**Crystals that contain lanthanum: calculated volume per atom, c-axis Drude plasma energy and density of states near the Fermi level**

Using the unnamed code at the r2SCAN level, we have calculated the volume per atom, c-axis Drude plasma energy and density of states near the Fermi level of 7 crystals that contain lanthanum. The results are collected in the table below.

| crystal | structure | volume per atom (Å³) | c-axis Drude plasma energy (eV) | DOS within 0.2 eV of the Fermi level (states/eV per atom) |
|---|---|---|---|---|
| LaHfN2 | R-3m | 14.31 | 4.50 | 0.263 |
| LaCu2Si2 | I4/mmm | 17.03 | 4.98 | 0.272 |
| LaAu2Ge2 | I4/mmm | 20.94 | 5.28 | 0.275 |
| LaGe2 | I4_1/amd | 24.11 | 4.87 | 0.371 |
| LaIrSi3 | I4mm | 18.14 | 4.08 | 0.305 |
| LaRuSi3 | I4mm | 18.12 | 5.00 | 0.350 |
| LaZnAl | P-6m2 | 23.99 | 4.14 | 0.857 |

The data provide no clear evidence of a correlation between the c-axis Drude plasma energy and the density of states near the Fermi level. The highest c-axis Drude plasma energy in the table belongs to LaAu2Ge2 (5.28 eV), and the lowest to LaIrSi3 (4.08 eV).